Calculated density and formation energy for crystals of space group I4mm

We calculated the density and formation energy of 9 crystals of space group I4mm with PBEsol, using VASP 6.6.1. The table collects the results. The mean atomic mass is read off the formula. It is not an output of the calculations. Some of these crystals exist only on paper, and calculations like these do not tell whether all of them can be made.

| crystal | mean atomic mass (u) | density (g/cm³) | formation energy (eV/atom) |
|---|---|---|---|
| CaCuSnO4 | 41 | 5.83 | -1.64 |
| KScIrO4 | 49 | 6.52 | -1.68 |
| Cd5TeSe2S2 | 91 | 6.72 | -0.42 |
| CaRu2AsP | 70 | 6.93 | -0.82 |
| La3ScIn4 | 115 | 6.95 | -0.49 |
| Zr4Ti4CdAg3 | 83 | 7.32 | -0.07 |
| BaCaIrO4 | 62 | 7.47 | -2.01 |
| SnPbSeO2 | 87 | 8.30 | -0.95 |
| CuAgSn | 97 | 9.30 | 0.07 |

Crystals with a higher formation energy mostly have a higher mean atomic mass too. BaCaIrO4 and CaCuSnO4 are one counterexample. The formation energy of CaCuSnO4 (-1.64 eV/atom) is higher than that of BaCaIrO4 (-2.01 eV/atom), but the mean atomic mass of CaCuSnO4 (41 u) is lower than that of BaCaIrO4 (62 u). Zr4Ti4CdAg3 against La3ScIn4 is another exception. Zr4Ti4CdAg3 has the higher formation energy, -0.07 eV/atom against -0.49 eV/atom, yet its mean atomic mass is lower: 83 u against 115 u. The formation energy ranges from -2.01 eV/atom for BaCaIrO4 up to 0.07 eV/atom for CuAgSn.